For 6 crystals that contain oxygen, shear modulus, transverse speed of sound, volume per atom and electronic permittivity were calculated with PBEsol in VASP and are tabulated below.

| crystal | structure | shear modulus (GPa) | transverse speed of sound (km/s) | volume per atom (Å³) | electronic relative permittivity |
|---|---|---|---|---|---|
| TiGeO3 | cubic perovskite | 89 | 4.2 | 11.322 | 9.74 |
| TaNbAg2O6 | R-3 | 69 | 2.9 | 11.939 | 7.73 |
| GaBiSeO6 | P312 | 68 | 3.1 | 12.068 | 5.66 |
| Na2TaNbO6 | Fm-3m | 112 | 4.5 | 12.287 | 5.69 |
| MgIn2O4 | spinel | 59 | 3.2 | 12.816 | 3.99 |
| K2PdO2 | Immm | 15 | 1.8 | 16.898 | 4.29 |

Crystals with a larger volume per atom mostly have a lower electronic permittivity. Compared with GaBiSeO6, Na2TaNbO6 has a larger volume per atom, 12.287 Å³ against 12.068 Å³, but a higher electronic permittivity, 5.69 against 5.66. The volume per atom is largest for K2PdO2, at 16.898 Å³, and smallest for TiGeO3, at 11.322 Å³. Such calculations do not show whether all of these crystals can be made, and some exist only on paper.